**Crystals of space group F-43m: Fermi velocity and formation energy**

Below you'll find Fermi velocity and formation energy for 10 crystals of space group F-43m. These are calculated values (PBE, run in SIESTA 5.4.2). The mean atomic mass is taken from the formula, not from any of the calculations.

```
crystal   mean Fermi velocity (×10⁵ m/s)  formation energy (eV/atom)  mean atomic mass (u)
MnCoNiSi                            2.98                      -0.389                    50
MnCoNiGe                            2.91                      -0.191                    61
MnCoNiSn                            3.25                      -0.081                    73
InNiCu2                             8.02                       0.019                    75
AlCuWMo                             5.17                       0.168                    93
MnCoNiPb                            3.23                       0.259                    95
ZnGaAgPt                            9.92                      -0.213                   110
NiAu2Sn                             5.93                       0.062                   143
AgAu2Sn                             9.58                      -0.025                   155
InAu2Sn                            11.26                       0.070                   157
```

InAu2Sn has the highest Fermi velocity in the table (11.26 ×10⁵ m/s), and MnCoNiGe has the lowest Fermi velocity (2.91 ×10⁵ m/s). As a rule, a higher mean atomic mass goes along with a higher Fermi velocity in this table, though it doesn't hold for every pair. One exception is MnCoNiPb compared with InNiCu2: the mean atomic mass of MnCoNiPb is higher (95 u against 75 u), but its Fermi velocity is lower, at 3.23 ×10⁵ m/s against 8.02 ×10⁵ m/s. Look at MnCoNiSi 2.98 ×10⁵ m/s, MnCoNiGe 2.91 ×10⁵ m/s, MnCoNiSn 3.25 ×10⁵ m/s, MnCoNiPb 3.23 ×10⁵ m/s: one element changes down a group, but there is no steady rise or fall in the Fermi velocity. Averaged over the 4 crystals that contain manganese, the Fermi velocity is 3.09 ×10⁵ m/s, compared with 8.31 ×10⁵ m/s for the others.

Bear in mind that some of these crystals exist only on paper, and calculations like these don't show which ones can be made.